# Calculated band gaps for crystals of space group I-42m that contain sulfur

The band gaps of 7 crystals of space group I-42m that contain sulfur are tabulated below. I obtained them from calculations with evGW0@PBEsol, carried out in VASP. Structural relaxation was done separately, with r2SCAN, before the calculations reported here. The mean atomic mass in the table is not a calculated result. It follows directly from the chemical formula.

```
crystal,mean atomic mass (u),band gap (eV)
Be2AlCuS4,30,3.520
Be2GaCuS4,35,3.461
Be2InCuS4,41,2.767
Zn2AlAgS4,49,3.205
BeCd3S4,59,2.753
MgCd3S4,61,2.759
ZnCd3S4,66,2.286
```

The band gap ranges from 2.286 eV for ZnCd3S4 to 3.520 eV for Be2AlCuS4. Band gap and mean atomic mass broadly move in opposite directions. Most crystals with a larger band gap have a lower mean atomic mass. One exception is Zn2AlAgS4: its band gap is larger than that of Be2InCuS4 (3.205 eV against 2.767 eV), yet its mean atomic mass is higher (49 u against 41 u). I see a steady decrease of the band gap in Be2AlCuS4 3.520 eV, Be2GaCuS4 3.461 eV, Be2InCuS4 2.767 eV, where one element moves down its group from one crystal to the next. Averaged over the 3 crystals that contain cadmium, the band gap is 2.599 eV, against 3.238 eV for the rest. With values of 2.767 eV and 2.753 eV, Be2InCuS4 and BeCd3S4 are almost equal in band gap, yet their mean atomic mass differs clearly: 41 u against 59 u.